Table of band gaps for crystals that contain silver

The band gaps given here for 13 crystals that contain silver are calculated values (HSE06, VASP 6.6.1). Atomic positions and cell parameters were taken from earlier relaxations with r2SCAN. Mean atomic masses were computed from the formula of each crystal and are not results of the calculations.

```
crystal               mean atomic mass (u)  band gap (eV)
Ag2HgSnTe4 (Amm2)                      131          0.000
Ba3AgN (P6_3/mmc)                      107          0.000
CsK3Ti2Ag4Te8 (Amm2)                   100          1.498
Ag2HgSnSe2S2 (Amm2)                     95          0.658
CuAg2AsSe4 (I-4)                        84          0.464
CuAg3P4Se4 (Pm)                         69          0.000
Ag6AsPS8 (Pm)                           63          1.857
CuAg2AsS4 (Ama2)                        60          0.000
K5AgSe3 (P-62m)                         60          1.904
TaNbAg2O6 (R-3)                         59          2.844
Cu3AgCl4 (P-43m)                        55          2.230
Ag2O3 (Fdd2)                            53          1.736
Na2Co4CuAgO8 (P-1)                      36          2.500
```

For most pairs of crystals in the table, the one with the larger band gap has the lower mean atomic mass. CsK3Ti2Ag4Te8 and CuAg2AsS4 do not follow this trend. CsK3Ti2Ag4Te8 has the larger band gap (1.498 eV against 0.000 eV), but its mean atomic mass is higher (100 u against 60 u).